Results for films that contain oxygen: minimum direct gap, mean nearest-neighbour distance and surface energy

For 13 films that contain oxygen, we calculated the minimum direct gap, mean nearest-neighbour distance and surface energy with PBEsol, using SIESTA. The results are collected in the table.

```
crystal        crystal structure    film  minimum direct gap (eV)  mean nearest-neighbour distance (Å)  surface energy (J/m²)
Bi2O3(010)                P2_1/c  16.2 Å                    2.050                               2.1954                  0.523
ZrO2(100)               P4_2/nmc   5.4 Å                    2.534                               2.0668                  1.879
In2O3(0001)                 R-3c   4.9 Å                    1.313                               2.0519                  1.323
SnO2(100)                   Pbcn   7.2 Å                    1.179                               2.0358                  1.757
CdPdO2(110)                 Pmna   5.3 Å                    0.774                               2.0157                  1.233
ZrHfO4(100)                I-4m2   6.0 Å                    3.777                               1.9831                  1.103
ZnCdO2(11-20)                R3m   5.1 Å                    1.200                               1.9592                  0.984
Ta2O5(001)                  C2/m   3.4 Å                    0.904                               1.9450                  1.011
ZnO(10-10)              wurtzite   5.6 Å                    1.570                               1.8847                  1.178
LiAlO2(11-20)               R-3m   5.6 Å                    3.365                               1.8670                  2.359
BiVO4(110)              I4_1/amd  10.3 Å                    2.433                               1.8182                  0.588
PbSO3(010)                P2_1/m   8.0 Å                    2.478                               1.7631                  0.560
GeO2(0001)                P3_221   5.7 Å                    1.883                               1.7252                  1.746
```

No clear connection between the surface energy and the mean nearest-neighbour distance can be seen in this table. With 2.359 J/m², the surface energy of LiAlO2(11-20) is the highest in this table. The surface energy of Bi2O3(010), 0.523 J/m², is the lowest.